### Scandium interstitials and their defect formation energy and maximum shift of a host atom

Here we collect 9 scandium interstitials. For each one the table gives the defect formation energy and maximum shift of a host atom, calculated with MACE-MPA-0 using MACE 0.3.16.

| crystal | crystal structure | defect | defect formation energy (eV) | max. shift of a host atom (Å) |
|---|---|---|---|---|
| ScAlCO | P6_3mc | Sc interstitial, cell of 33 atoms | 3.492 | 0.25 |
| ScTe | P6_3/mmc | Sc interstitial, cell of 33 atoms | 4.197 | 0.33 |
| ScGa2InO6 | P-3m1 | Sc interstitial, cell of 31 atoms | 1.647 | 0.39 |
| Sc2GaInO6 | R3 | Sc interstitial, cell of 41 atoms | -0.671 | 0.47 |
| Sc2O3 | Ia-3 | Sc interstitial, cell of 41 atoms | 2.045 | 0.52 |
| Sc4S3O3 | R32 | Sc interstitial, cell of 31 atoms | -0.976 | 0.61 |
| ScInSi2O7 | C2 | Sc interstitial, cell of 34 atoms | 0.268 | 0.82 |
| Sc2GaInN4 | P3m1 | Sc interstitial, cell of 33 atoms | 1.209 | 1.92 |
| Sc2Te2Se | P-6m2 | Sc interstitial, cell of 36 atoms | -1.401 | 2.69 |

The largest maximum shift of a host atom in the table belongs to the Sc interstitial in Sc2Te2Se (2.69 Å). The smallest maximum shift of a host atom belongs to the Sc interstitial in ScAlCO (0.25 Å). Crystals with a higher defect formation energy tend to have a smaller maximum shift of a host atom, though not in every case. An example that breaks the pattern: the Sc interstitial in Sc2GaInN4 (defect formation energy 1.209 eV, maximum shift of a host atom 1.92 Å) and the Sc interstitial in Sc2GaInO6 (defect formation energy -0.671 eV, maximum shift of a host atom 0.47 Å). Although the defect formation energy of the Sc interstitial in Sc2GaInN4 is higher, its maximum shift of a host atom is larger. Averaged over the 6 crystals that contain oxygen, the maximum shift of a host atom is 0.51 Å, compared with 1.65 Å for the rest.

The defects are neutral, and their energies are for atoms exchanged with the pure elements.